# Table of defect formation energy, maximum shift of a host atom and outward shift of the neighbours, caesium vacancies

Calculations with PBE in the unnamed plane-wave code gave the defect formation energy, maximum shift of a host atom and outward shift of the neighbours shown here. The set covers 8 caesium vacancies.

\begin{tabular}{lrrrrr}
\hline
crystal & crystal structure & defect & defect formation energy (eV) & max. shift of a host atom (Å) & mean outward shift of neighbours (Å) \\
\hline
Cs2SnCl6 & Fm-3m & Cs vacancy, cell of 35 atoms & 5.6 & 0.08 & 0.071 \\
Cs2PtCl6 & Fm-3m & Cs vacancy, cell of 35 atoms & 5.4 & 0.07 & 0.059 \\
CsCaCl3 & Cmmm & Cs vacancy, −1.5\% biaxial strain in the (110) plane, cell of 29 atoms & 5.4 & 0.18 & 0.111 \\
Cs2Tl2Cl3F3 & R3m & Cs vacancy (12-fold site), cell of 29 atoms & 5.0 & 0.31 & 0.096 \\
Cs2SnI6 & Fm-3m & Cs vacancy, cell of 35 atoms & 4.1 & 0.07 & 0.064 \\
CsCu2Br3 & Cmcm & Cs vacancy, cell of 23 atoms & 3.1 & 0.43 & 0.035 \\
CsLaZnTe3 & Cmcm & Cs vacancy, cell of 35 atoms & 3.0 & 0.19 & 0.003 \\
Cs4PBr & R-3m & Cs vacancy (next to 1 Br, 6 Cs and 3 P), cell of 23 atoms & 0.9 & 0.54 & -0.159 \\
\hline
\end{tabular}

In most cases, where the outward shift of the neighbours is larger, the defect formation energy is higher. The trend fails for the Cs vacancy in CsCaCl3 against the Cs vacancy in Cs2SnCl6. Outward shift of the neighbours: 0.111 Å and 0.071 Å. Defect formation energy: 5.4 eV and 5.6 eV. The defect formation energy of the Cs vacancy in CsCaCl3 is lower despite the larger outward shift of the neighbours. Among the 4 crystals that contain chlorine, the mean outward shift of the neighbours is 0.084 Å. Among the others it is -0.014 Å. Top of the range in outward shift of the neighbours: the Cs vacancy in CsCaCl3, 0.111 Å. Bottom: the Cs vacancy in Cs4PBr, -0.159 Å.

Each defect is neutral. Its energy counts atoms as exchanged with the pure elements.